### Table of computed surface energy, mean nearest-neighbour distance and work function for films with (001) faces that contain aluminium

The table lists the surface energy, mean nearest-neighbour distance and work function of 7 films with (001) faces that contain aluminium. We calculate all values with LDA in CP2K.

| crystal | crystal structure | film | surface energy (J/m²) | mean nearest-neighbour distance (Å) | work function (eV) |
|---|---|---|---|---|---|
| GaAlP2(001) | Pmmn | 7.2 Å | 0.7 | 2.419 | 5.30 |
| Al2GaAs3(001) | Immm | 16.8 Å | 1.0 | 2.552 | 4.67 |
| Al(001) | fcc | 12.0 Å | 1.1 | 2.800 | 4.33 |
| TiAl4(001) | C2/m | 10.2 Å | 1.4 | 2.666 | 3.81 |
| Al4Ni3(001) | C2/m | 13.6 Å | 1.8 | 2.354 | 4.45 |
| TiAl2(001) | I4_1/amd | 12.0 Å | 1.9 | 2.676 | 4.42 |
| AlMoB(001) | Cmcm | 6.2 Å | 3.2 | 2.132 | 4.72 |

A larger mean nearest-neighbour distance mostly goes with a smaller work function in this set. One exception is GaAlP2(001): its mean nearest-neighbour distance is larger than that of Al4Ni3(001) (2.419 Å against 2.354 Å), yet its work function is larger (5.30 eV against 4.45 eV). With 5.30 eV, GaAlP2(001) reaches the largest work function of the set. TiAl4(001) marks the other end with 3.81 eV.